# Table of ionisation energy, electron affinity and minimum direct gap for films that contain zinc

Scope: 10 films that contain zinc. Quantities: ionisation energy, electron affinity and minimum direct gap. Method: HSEsol, run in VASP. The crystal structures were relaxed beforehand with a different method, PBEsol.

```
crystal,crystal structure,film,ionisation energy (eV),electron affinity (eV),minimum direct gap (eV)
Zn3Hg3Te2Se4(100),–,"11 Å, Te at the surface",5.3,4.168,1.2
ZnHgSe2(100),–,"11 Å, Se at the surface",6.1,4.411,1.7
Zn2Hg2SeS3(11-20),–,"8 Å, Se at the surface",6.4,4.061,2.3
ZnSe(110),zinc blende,17.9 Å,6.4,3.727,2.6
Zn3CdO4(11-20),P3m1,4.9 Å,7.0,4.204,2.8
MgZn3O4(11-20),R3m,8.1 Å,6.9,3.788,3.2
Zn5Se2S3(110),–,"10 Å, Se at the surface",6.4,3.206,3.2
MgZnTe2(11-20),R3m,4.4 Å,6.2,2.837,3.4
MgZnNF(11-20),P-6m2,3.5 Å,6.0,2.531,3.7
ScZnAlO4(11-20),R3m,4.9 Å,7.0,3.000,4.1
```

As a rule, the electron affinity is smaller for the crystals whose minimum direct gap is larger. One exception is Zn3CdO4(11-20) against Zn2Hg2SeS3(11-20): Zn3CdO4(11-20) has the larger minimum direct gap (2.8 eV against 2.3 eV), yet its electron affinity is larger (4.204 eV against 4.061 eV). The electron affinity ranges from 2.531 eV for MgZnNF(11-20) to 4.411 eV for ZnHgSe2(100).